The table lists the formation energy and minimum direct gap of 10 crystals that contain sulfur. All values were calculated with rev-vdW-DF2 in Quantum ESPRESSO.

| crystal | structure | formation energy (eV/atom) | minimum direct gap (eV) |
|---|---|---|---|
| W2Te3S | P3m1 | -0.223 | 0.6 |
| PdPtSe3S | P2_1 | -0.271 | 0.7 |
| ZrSn3Se4S4 | P3m1 | -0.670 | 0.7 |
| BePb4Se4S | I4mm | -0.463 | 0.7 |
| Sn5Se7S3 | P3m1 | -0.377 | 0.8 |
| PtSn3SeS7 | P3m1 | -0.470 | 1.1 |
| GaSBr | Pmmn | -0.786 | 1.4 |
| ZrSnS4 | P3m1 | -1.105 | 1.5 |
| ZnPbS2 | R3m | -0.587 | 1.6 |
| MoS2 | P6_3/mmc | -1.039 | 1.7 |

As a rule, the formation energy is lower in the crystals whose minimum direct gap is larger. The rule is not strict. Compare Sn5Se7S3 and ZrSn3Se4S4. The minimum direct gap is larger for Sn5Se7S3, 0.8 eV against 0.7 eV. Still, the formation energy of Sn5Se7S3 is higher, -0.377 eV/atom against -0.670 eV/atom.